The table below lists the calculated density, Young's modulus and bulk modulus of 12 crystals that contain tellurium. All values were obtained with PET-OMAD-S in UPET.

| crystal | density (g/cm³) | Young's modulus (GPa) | bulk modulus (GPa) |
|---|---|---|---|
| NbTe4 (P4/mcc) | 6.979 | 68.0 | 36.07 |
| Cd4TeS3 (Cm) | 5.196 | 42.4 | 52.96 |
| Cd6TeSe3S2 (Cm) | 5.483 | 40.7 | 52.20 |
| NiTe (NiAs type) | 8.639 | 98.1 | 107.62 |
| BeCd2TeSe2 (P3m1) | 5.520 | 52.1 | 52.61 |
| Zn5TeSeS3 (C222_1) | 4.880 | 78.2 | 66.67 |
| ScNbSi2Te8 (Cm) | 6.236 | 48.2 | 30.31 |
| Hg4TeSe3 (P-43m) | 8.003 | 37.3 | 47.33 |
| AlAgSiTe4 (I-4) | 5.402 | 48.5 | 32.51 |
| Zn2HgTeSe2 (P3m1) | 6.500 | 53.2 | 52.58 |
| Sr3PbTe4 (Pm-3m) | 5.746 | 50.2 | 34.74 |
| RhTe (zinc blende) | 7.603 | 19.7 | 103.10 |

In this table, the density and the bulk modulus show no clear relation to each other. Averaged over the 3 crystals that contain sulfur, the density is 5.186 g/cm³. For the remainder, the average is 6.736 g/cm³. The highest density in the table belongs to NiTe (8.639 g/cm³), the lowest to Zn5TeSeS3 (4.880 g/cm³).